Worked example on crystals of space group Pnma: band gap and effective electron mass

In the table, 7 crystals of space group Pnma appear with their band gap and effective electron mass. Each value was calculated with r2SCAN+rVV10 in VASP 6.6.1. All crystal structures had been relaxed beforehand with r2SCAN+D3(BJ).

| crystal | band gap (eV) | electron mass (mₑ) |
|---|---|---|
| SbSI | 1.9 | 0.365 |
| SbSBr | 1.9 | 0.412 |
| In2SeS | 1.1 | 0.149 |
| As2Se3 | 0.9 | 0.293 |
| As2Te3 | 0.3 | 0.172 |
| SbSCl | 1.8 | 0.655 |
| As2S3 | 1.3 | 0.357 |

With only one element exchanged for its heavier group partner at each step, the band gap went down every time: As2S3 1.3 eV, As2Se3 0.9 eV, As2Te3 0.3 eV. When the crystals were compared by effective electron mass and by band gap, a larger effective electron mass was mostly matched by a larger band gap. One exception was SbSCl. Its effective electron mass of 0.655 mₑ was larger than the 0.365 mₑ of SbSI, but its band gap of 1.8 eV was smaller than the 1.9 eV of SbSI. The 3 crystals that contain antimony had a mean band gap of 1.9 eV, against 0.9 eV for the rest.